For a first look at crystals that contain magnesium, the table shows the density and volume per atom of 9 of them, as calculated with SevenNet-l3i5+D3(BJ) in SevenNet 0.13.0. You do not need a calculation for the mean atomic mass: it comes straight from the formula.

```
crystal     structure  density (g/cm³)  mean atomic mass (u)  volume per atom (Å³)
MgZnH4O4         C2/m            3.259                  15.8                 8.035
MgZnO2           C2/c            5.234                  30.4                 9.651
MgGeO3            R-3            4.874                  29.0                 9.875
Mg4Si3GeN8         P1            3.489                  22.9                10.891
MgGeO3           C2/c            4.372                  29.0                11.010
MgZnF4           Cmmm            3.977                  27.6                11.528
Mg2HfTiO6        Pmm2            4.689                  37.1                13.137
Mg3Se2S         I-4m2            2.957                  43.8                24.612
MgCd2Te2Se       P3m1            5.051                  97.2                31.958
```

As a general tendency, the mean atomic mass is higher where the volume per atom is larger. MgZnF4 and MgZnO2 go against this. With 11.528 Å³, MgZnF4 has the larger volume per atom (for MgZnO2 it is 9.651 Å³), but the mean atomic mass of MgZnF4, 27.6 u, is lower than that of MgZnO2, 30.4 u. The 5 crystals that contain oxygen have a mean volume per atom of 10.342 Å³. For the others, the mean is 19.747 Å³.